Scandium-doped crystals: maximum gap near the Fermi level and distance to the site's neighbours

Scope: 9 scandium-doped crystals. Quantities: maximum gap near the Fermi level and distance to the site's neighbours. All were calculated with r2SCAN in the unnamed code.

| crystal | crystal structure | defect | max. gap near the Fermi level (eV) | mean distance to neighbours (Å) |
|---|---|---|---|---|
| InCuSe2 | I-42d | Sc-doped, cell of 32 atoms | 0.29 | 2.588 |
| GaSb | zinc blende | Sc-doped, cell of 32 atoms | 0.61 | 2.814 |
| PbS | rock salt | Sc-doped, cell of 54 atoms | 0.86 | 2.674 |
| CdS | zinc blende | Sc-doped, cell of 32 atoms | 1.71 | 2.467 |
| GaP | zinc blende | Sc-doped, cell of 32 atoms | 1.74 | 2.521 |
| Zn3Al2Se6 | R3 | Sc-doped, cell of 44 atoms | 2.33 | 2.654 |
| SrWO4 | I4_1/a | Sc-doped, cell of 24 atoms | 3.44 | 2.314 |
| LiNbO3 | R3c | Sc-doped, cell of 40 atoms | 3.57 | 2.123 |
| Zr3HfO8 | Pmm2 | Sc-doped, cell of 24 atoms | 4.65 | 2.091 |

The distance to the site's neighbours ranges from 2.091 Å for Sc-doped Zr3HfO8 to 2.814 Å for Sc-doped GaSb. In most cases, a larger maximum gap near the Fermi level goes with a smaller distance to the site's neighbours. Compare Sc-doped PbS and Sc-doped InCuSe2. Maximum gap near the Fermi level: 0.86 eV and 0.29 eV. Distance to the site's neighbours: 2.674 Å and 2.588 Å. So Sc-doped PbS has the larger maximum gap near the Fermi level but the larger distance to the site's neighbours. Compare also Sc-doped Zn3Al2Se6 with Sc-doped CdS. The maximum gap near the Fermi level is larger for Sc-doped Zn3Al2Se6 (2.33 eV) than for Sc-doped CdS (1.71 eV). The distance to the site's neighbours does not follow. It is larger for Sc-doped Zn3Al2Se6 (2.654 Å) than for Sc-doped CdS (2.467 Å). Grouped by whether they contain oxygen: mean distance to the site's neighbours is 2.176 Å for the 3 that do and 2.620 Å for those that do not.